Here we have 14 films that contain tungsten, and for each one the table lists the density of states near the Fermi level and mean nearest-neighbour distance, all calculated with r2SCAN in VASP.

```
crystal,crystal structure,film,DOS within 0.2 eV of the Fermi level (states/eV per atom),mean nearest-neighbour distance (Å)
W3MoSi8(010),Cmmm,3.9 Å,0.977,2.49
TiW3(100),C2/m,13.4 Å,0.849,2.69
AgW3(010),Immm,8.8 Å,0.778,2.66
NbAl6W(010),C2/m,3.9 Å,0.754,2.60
AlWMo(100),I4mm,8.1 Å,0.740,2.62
TaWMoSi6(100),Fmm2,6.8 Å,0.730,2.55
CoWP(001),Pnma,13.4 Å,0.588,2.24
AlRu2W(110),Heusler,6.4 Å,0.503,2.58
NbWSi2Ge2(100),C2/m,12.2 Å,0.497,2.60
W2MoSi6(100),Fmmm,9.1 Å,0.437,2.52
WMoSi3Ge(010),Amm2,9.1 Å,0.416,2.53
Ti2WMoC4(010),C2/m,4.6 Å,0.406,2.09
HfWO4(010),Cmmm,3.5 Å,0.388,1.99
TaWN2(11-20),P-6m2,8.7 Å,0.316,2.12
```

Most of the time, the crystal with the larger mean nearest-neighbour distance is also the one with the higher density of states near the Fermi level. Not every pair fits. With 2.60 Å, NbWSi2Ge2(100) has a larger mean nearest-neighbour distance than W3MoSi8(010) (2.49 Å), and still its density of states near the Fermi level of 0.497 states/eV per atom is lower than that of W3MoSi8(010), 0.977 states/eV per atom.

If we look down the density of states near the Fermi level column, W3MoSi8(010) has the highest density of states near the Fermi level, 0.977 states/eV per atom, while TaWN2(11-20) has the lowest density of states near the Fermi level, 0.316 states/eV per atom. In mean nearest-neighbour distance, TaWMoSi6(100) and WMoSi3Ge(010) are almost level, 2.55 Å against 2.53 Å. In density of states near the Fermi level they are clearly apart, 0.730 states/eV per atom against 0.416 states/eV per atom.